Using PET-MAD-S 1.6 in UPET, we computed the lattice parameter c and minimum optical phonon frequency of 7 crystals of space group Pmn2_1 that contain carbon. The table summarizes what came out.

| crystal | c (Å) | min. optical phonon at Γ (cm⁻¹) |
|---|---|---|
| VWCN | 4.907 | 165.74 |
| RuWCN | 4.979 | 120.47 |
| TaWCN | 5.097 | 140.04 |
| HfWCN | 5.196 | 124.19 |
| GeSn2C | 5.552 | 56.51 |
| Hf2SiC | 5.685 | 89.73 |
| GePb2C | 5.857 | 36.26 |

The largest lattice parameter c in the table belongs to GePb2C, and the smallest lattice parameter c belongs to VWCN. Sorting by lattice parameter c and by minimum optical phonon frequency gives broadly opposite orders, since crystals with a larger lattice parameter c tend to have a lower minimum optical phonon frequency. TaWCN and RuWCN go against this tendency. The lattice parameter c of TaWCN (5.097 Å) is larger than that of RuWCN (4.979 Å), yet its minimum optical phonon frequency (140.04 cm⁻¹) is higher than the minimum optical phonon frequency of RuWCN (120.47 cm⁻¹).